# Table of density of states near the Fermi level, surface energy and band gap for films with (100) faces that contain phosphorus

The table below lists the density of states near the Fermi level, surface energy and band gap of 13 films with (100) faces that contain phosphorus, all calculated with r2SCAN in the unnamed code.

| crystal | crystal structure | film | DOS within 0.2 eV of the Fermi level (states/eV per atom) | surface energy (J/m²) | band gap (eV) |
|---|---|---|---|---|---|
| La5As4P(100) | Immm | 6.5 Å | 0.480 | 1.32 | 0.00 |
| CaZnNiP2(100) | I-4m2 | 5.8 Å | 0.452 | 0.97 | 0.00 |
| WP2(100) | C2/m | 11.1 Å | 0.397 | 1.64 | 0.00 |
| NbPSe(100) | Immm | 8.6 Å | 0.462 | 1.24 | 0.00 |
| LaNiBP(100) | P4/nmm | 8.1 Å | 0.371 | 1.20 | 0.00 |
| GaNi7P2(100) | I4/mmm | 7.2 Å | 0.606 | 1.85 | 0.00 |
| TaNbAsP(100) | Imm2 | 8.4 Å | 0.602 | 2.57 | 0.00 |
| Ta2AsP(100) | Imm2 | 10.1 Å | 0.357 | 2.53 | 0.00 |
| AlBP2(100) | C2/m | 11.8 Å | 0.252 | 0.86 | 0.00 |
| ThNi2P2(100) | P4/nmm | 6.1 Å | 0.596 | 1.29 | 0.00 |
| ThAgPO(100) | P4/nmm | 5.9 Å | 0.187 | 1.58 | 0.00 |
| Cu2PS4(100) | I-42m | 13.3 Å | 0.849 | 0.33 | 0.00 |
| LaNi2P2(100) | I4/mmm | 7.9 Å | 0.693 | 1.23 | 0.00 |

Comparing the surface energy with the density of states near the Fermi level across the table reveals no systematic trend. Among these crystals, TaNbAsP(100) has the highest surface energy, 2.57 J/m², and Cu2PS4(100) the lowest surface energy, 0.33 J/m².